Below are 10 oxygen vacancies with their maximum gap near the Fermi level, defect formation energy and outward shift of the neighbours. The values come from calculations with PBEsol, run in the unnamed code.

```
crystal    crystal structure                                                              defect  max. gap near the Fermi level (eV)  defect formation energy (eV)  mean outward shift of neighbours (Å)
YScSi2O7                C2/m                           O vacancy (site 5 of 5), cell of 43 atoms                                 3.0                          5.84                                  -0.2
ZnO                 P4_2/mnm  O vacancy, +3% biaxial strain in the (001) plane, cell of 31 atoms                                 1.6                          3.91                                  -0.1
ZrTi3O8                   Pm                           O vacancy (site 2 of 8), cell of 23 atoms                                 2.7                          6.20                                  -0.1
MgZnO2                 P-4m2                                         O vacancy, cell of 31 atoms                                 2.1                          4.77                                  -0.1
Hf2TiVO8                  Pm                           O vacancy (site 6 of 8), cell of 23 atoms                                 2.6                          6.29                                  -0.1
LiAl5O8                 Pmna                           O vacancy (site 2 of 3), cell of 27 atoms                                 2.6                          6.66                                   0.0
Ca2PtO4                 Pbam                 O vacancy (next to 4 Ca and 1 Pt), cell of 27 atoms                                 1.0                          3.67                                   0.0
ScTaO4                  P2/c                 O vacancy (next to 2 Sc and 1 Ta), cell of 23 atoms                                 2.9                          6.78                                   0.0
TaNbAl2O8                 Cm                           O vacancy (site 8 of 8), cell of 35 atoms                                 2.7                          6.43                                   0.0
MoO3                  P2_1/c                           O vacancy (site 2 of 6), cell of 31 atoms                                 1.2                          0.82                                   0.5
```

Crystals with a higher defect formation energy mostly have a larger maximum gap near the Fermi level. One exception is the O vacancy in LiAl5O8. It has a higher defect formation energy than the O vacancy in YScSi2O7 (6.66 eV against 5.84 eV), but a smaller maximum gap near the Fermi level (2.6 eV against 3.0 eV). The defect formation energy is highest for the O vacancy in ScTaO4 (6.78 eV) and lowest for the O vacancy in MoO3 (0.82 eV). All defects are neutral. Atoms are exchanged with the pure elements.